# Computed band gap, elastic constant C13, elastic constant C44 and Poisson's ratio of crystals of space group P-4m2

Below are band gap, elastic constant C13, elastic constant C44 and Poisson's ratio for 7 crystals of space group P-4m2. Every value comes from GFN1-xTB calculations done in tblite.

| crystal | band gap (eV) | C13 (GPa) | C44 (GPa) | Poisson's ratio |
|---|---|---|---|---|
| SiGe3 | 0.2 | 54.4 | 43 | 0.28 |
| Ge3C | 0.0 | 66.9 | 50 | 0.29 |
| NbSi3C4 | 0.0 | 124.0 | 84 | 0.29 |
| TiSi3C4 | 0.8 | 133.3 | 84 | 0.30 |
| AlB3P4 | 1.1 | 78.8 | 87 | 0.23 |
| GeC3 | 3.2 | 185.5 | 231 | 0.22 |
| SiC3 | 2.0 | 212.7 | 278 | 0.21 |

There is a general tendency for a larger band gap to come with a higher elastic constant C44. Compared with NbSi3C4, SiGe3 has a larger band gap, 0.2 eV against 0.0 eV, and nevertheless a lower elastic constant C44, 43 GPa against 84 GPa.